### Values of effective electron mass and mean nearest-neighbour distance in crystals that contain boron

For 8 crystals that contain boron, the effective electron mass and mean nearest-neighbour distance were calculated with PBE in GPAW and are given below.

```
crystal     structure  electron mass (mₑ)  mean nearest-neighbour distance (Å)
Al2GaB3As6         Cm               0.274                                2.197
AlGaB4As6          Cm               0.348                                2.159
LiBS2           I-42d               0.433                                2.067
NaBS2             R3m               0.199                                2.059
PbBIF4          F-43m               1.238                                1.958
AlB2N3          I-4m2               0.438                                1.655
SnPbB2O6          R-3               0.507                                1.577
CaSnB2O6          R-3               0.700                                1.557
```

Crystals with a larger effective electron mass tend to have a smaller mean nearest-neighbour distance. AlGaB4As6 has a larger effective electron mass than NaBS2, 0.348 mₑ against 0.199 mₑ, but a larger mean nearest-neighbour distance, 2.159 Å against 2.059 Å. This runs against the trend. PbBIF4 and SnPbB2O6 also depart from the trend. The effective electron mass of PbBIF4 is larger, 1.238 mₑ compared with 0.507 mₑ, but its mean nearest-neighbour distance of 1.958 Å is larger than the 1.577 Å of SnPbB2O6. Of all entries, the mean nearest-neighbour distance is largest for Al2GaB3As6, at 2.197 Å, and smallest for CaSnB2O6, at 1.557 Å.